## Calculated ionisation energy, electron affinity and minimum direct gap of films with (11-20) faces that contain phosphorus

Values: ionisation energy, electron affinity and minimum direct gap of 10 films with (11-20) faces that contain phosphorus, obtained from PBE calculations run in CP2K.

| crystal | crystal structure | film | ionisation energy (eV) | electron affinity (eV) | minimum direct gap (eV) |
|---|---|---|---|---|---|
| Al4GaAs4P(11-20) | R3m | 6.0 Å | 5.444 | 5.066 | 0.4 |
| ZnSnAsP(11-20) | R3m | 8.3 Å | 4.993 | 4.605 | 0.4 |
| GaInP2(11-20) | P3m1 | 6.1 Å | 5.591 | 4.443 | 1.4 |
| In2AsP(11-20) | R3m | 6.4 Å | 5.016 | 4.373 | 0.9 |
| In2SbP(11-20) | P3m1 | 17.8 Å | 4.572 | 4.355 | 0.2 |
| In2B2AsP3(11-20) | – | 7 Å, As at the surface | 4.758 | 4.246 | 0.9 |
| AlB2AsP2(11-20) | P3m1 | 3.5 Å | 5.655 | 4.192 | 1.5 |
| Cd4BiPCl2(11-20) | – | 9 Å, Bi at the surface | 4.709 | 4.163 | 0.5 |
| Ga5SbAs2P2(11-20) | R3m | 8.1 Å | 4.960 | 3.951 | 1.2 |
| Al4InAs2P3(11-20) | R3m | 4.0 Å | 5.962 | 3.820 | 2.2 |

Where the minimum direct gap is larger, the ionisation energy tends to be higher too. Compare In2B2AsP3(11-20) and Al4GaAs4P(11-20): the minimum direct gap is 0.9 eV against 0.4 eV, so larger for In2B2AsP3(11-20), but the ionisation energy of In2B2AsP3(11-20), 4.758 eV, is lower than the 5.444 eV of Al4GaAs4P(11-20). At the extremes of minimum direct gap stand Al4InAs2P3(11-20) with 2.2 eV and In2SbP(11-20) with 0.2 eV.